### Computed band gaps of crystals that contain antimony

Here we have 14 crystals that contain antimony, and the table gives their band gaps as we calculate them with HSE06 in the unnamed code. We take the crystal structures as relaxed beforehand with r2SCAN+rVV10, and compute everything here on top of them. One column is not a calculated result: the mean atomic mass, which we read off the formula.

```
crystal             band gap (eV)  mean atomic mass (u)
MnSb2F12 (P-1)              4.367                 35.10
Al3GaSbN3 (P3m1)            0.000                 39.31
ScGe2SbS5 (P3m1)            1.043                 52.48
Ga2GeSb2S7 (P3m1)           0.808                 56.67
GaInSbN (Cm)                0.000                 80.08
GaBSb2 (P-6m2)              0.000                 81.01
Ga2GeSb2Se7 (P3m1)          0.393                 84.03
Sb2Se3 (Pnma)               1.389                 96.09
Sb2TeSe2 (R3m)              0.612                105.81
BiSb3Te2Se4 (Cm)            0.594                114.53
In4Sb2Te8S (C2/m)           0.000                117.04
GeSb2Te4 (R3m)              0.408                118.08
GeBiSbTe4 (R3m)             0.514                130.54
Bi4Sb2Te8S (C2/m)           0.585                142.15
```

If we plot mean atomic mass against band gap for these crystals, we get no clear pattern.